# Computed shear modulus, volume per atom and Poisson's ratio of selected crystals that contain potassium

For 6 crystals that contain potassium, the shear modulus, volume per atom and Poisson's ratio were calculated with PBE using SIESTA, and the results are given below.

| crystal | structure | shear modulus (GPa) | volume per atom (Å³) | Poisson's ratio |
|---|---|---|---|---|
| K3Na | Fm-3m | 3 | 57.6 | 0.3223 |
| K2LiSb | Cmcm | 9 | 36.2 | 0.2567 |
| K2O | antifluorite | 15 | 22.3 | 0.3028 |
| KSbO3 | R-3 | 30 | 16.5 | 0.2914 |
| KAuO2 | P2_1/c | 26 | 16.5 | 0.3137 |
| K2AgAuO4 | P-1 | 26 | 16.1 | 0.3080 |

As a tendency, the volume per atom decreases as the shear modulus increases, so crystals with a higher shear modulus mostly show a smaller volume per atom. KSbO3 goes against this tendency: its shear modulus is higher than that of K2AgAuO4 (30 GPa against 26 GPa), yet its volume per atom is larger (16.5 Å³ against 16.1 Å³). The volume per atom of K3Na, 57.6 Å³, is the largest value in the table, and that of K2AgAuO4, 16.1 Å³, is the smallest.